Elastic constant C13, elastic constant C12 and Poisson's ratio of crystals that contain gallium

UPET calculations with PET-MAD-S 1.6 gave the elastic constant C13, elastic constant C12 and Poisson's ratio of the 14 crystals that contain gallium in the table.

```
crystal      structure  C13 (GPa)  C12 (GPa)  Poisson's ratio
AlGa2Sb3         I-4m2       37.3       19.4            0.266
Ga2InBi3          P3m1       19.9       24.1            0.263
NaGaTe2         I4/mcm        9.9       27.2            0.312
GaInBi2           P3m1       19.5       27.6            0.294
Al2Ga2Sb3As        R3m       27.1       34.5            0.258
LiMg2GaS4        I-42m       44.8       39.1            0.319
AlGa2SbP2         P3m1       34.5       39.4            0.254
Ga3In2As4N         R3m       35.5       42.3            0.272
Al2GaIn2P5         R3m       38.3       46.4            0.272
Ga3As2N           P3m1       45.3       66.6            0.292
GaHgO2        P6_3/mmc       49.4       94.4            0.369
Al3GaIn2N6        P3m1      101.3      119.9            0.285
Ga2Mo         P6_3/mmc       85.2      133.8            0.335
YAlGa2N4           R3m       92.0      165.3            0.287
```

Sorting by elastic constant C13 roughly sorts by elastic constant C12 as well, with higher elastic constants C12 mostly among crystals of higher elastic constant C13. Not every pair fits. Although the elastic constant C13 of AlGa2Sb3 is higher than that of GaInBi2 (37.3 GPa, 19.5 GPa), its elastic constant C12, 19.4 GPa, is lower than the 27.6 GPa of GaInBi2.